Calculated elastic constant C11, shear modulus and minimum direct gap of crystals that contain oxygen

Calculations with rev-vdW-DF2 in VASP 6.6.1 provide the elastic constant C11, shear modulus and minimum direct gap of 15 crystals that contain oxygen, which are set out in the table below. The mean atomic mass listed in the table is not a result of the calculations but follows directly from the chemical formula.

```
crystal,structure,C11 (GPa),shear modulus (GPa),mean atomic mass (u),minimum direct gap (eV)
HO,P4_12_12,67.8,17,8.5,4.2
MgH2O2,P-3m1,166.2,42,11.7,4.4
AlBCO,P3m1,477.1,65,16.5,1.8
P2O3,Fd-3m,13.0,5,22.0,4.2
Zn3H4O5,P-3m1,156.0,30,23.3,1.8
Si3SnO6,R3,224.7,27,29.9,1.9
Cd3H4O5,P-3m1,110.0,19,35.1,0.9
InPO3,R3m,145.6,29,38.8,1.1
As2O3,Fd-3m,25.7,11,39.6,4.1
ZnO,P4_2/mnm,143.7,32,40.7,0.8
ZrSO,P3m1,244.8,33,46.4,2.1
WO3,ReO3 type,626.0,126,58.0,1.5
WO2,R3m,528.0,63,71.9,1.5
GePbO2,P4mm,86.6,20,78.0,1.9
Bi2O3,Fd-3m,57.9,19,93.2,2.5
```

Of all the crystals listed, WO3 shows the highest shear modulus (126 GPa), while the lowest shear modulus belongs to P2O3 (5 GPa). Looking across the table, the elastic constant C11 is mostly higher where the shear modulus is higher, even if this does not hold for every pair of crystals. ZnO runs against this tendency: its shear modulus of 32 GPa is higher than that of Si3SnO6 (27 GPa), yet its elastic constant C11, 143.7 GPa, is lower than the 224.7 GPa found for Si3SnO6.